Here are band gaps for 9 crystals of space group Cm. The calculations used r2SCAN and were carried out in VASP. Geometries were taken from a PBE relaxation done beforehand. The mean atomic mass follows directly from the formula of each crystal.

```json
[
  {"crystal": "Zn2Al3GaO8", "mean atomic mass (u)": 29.2, "band gap (eV)": 2.75},
  {"crystal": "Y2SiGeO7", "mean atomic mass (u)": 35.5, "band gap (eV)": 4.99},
  {"crystal": "Sc2AlGaIn2N6", "mean atomic mass (u)": 41.7, "band gap (eV)": 2.05},
  {"crystal": "ScGaIn2N4", "mean atomic mass (u)": 50.0, "band gap (eV)": 1.18},
  {"crystal": "Ga3In2P5", "mean atomic mass (u)": 59.4, "band gap (eV)": 1.40},
  {"crystal": "TaNbP2", "mean atomic mass (u)": 84.0, "band gap (eV)": 0.00},
  {"crystal": "Pt8Si7Ge", "mean atomic mass (u)": 114.4, "band gap (eV)": 0.00},
  {"crystal": "TiReSnTe6", "mean atomic mass (u)": 124.3, "band gap (eV)": 0.00},
  {"crystal": "Hg6TeSe3S2", "mean atomic mass (u)": 136.0, "band gap (eV)": 0.00}
]
```

The mean atomic masses mostly run against the band gaps. A crystal with a larger band gap usually has a lower mean atomic mass. Y2SiGeO7 and Zn2Al3GaO8 are one exception to this. The band gap of Y2SiGeO7 is larger (4.99 eV against 2.75 eV). Its mean atomic mass is higher (35.5 u against 29.2 u).